Computed band gaps for crystals of two elements

Using revPBE as implemented in Elk, we computed the band gaps of 6 crystals of two elements. The table below summarizes these values. The calculations start from structures that had already been relaxed with PBE+D3(BJ). The mean atomic mass in the table is not a calculated result, but follows directly from the chemical formula.

```
crystal            mean atomic mass (u)  band gap (eV)
ZnO (P4_2/mnm)                    40.69           0.90
ZnO (wurtzite)                    40.69           0.86
ZnO (zinc blende)                 40.69           0.75
ZnO (P6_3/mmc)                    40.69           0.78
NbS2 (R3m)                        52.34           0.00
TiTe2 (CdI2 type)                101.02           0.00
```

There is a broad tendency for the mean atomic mass to be lower in crystals whose band gap is larger.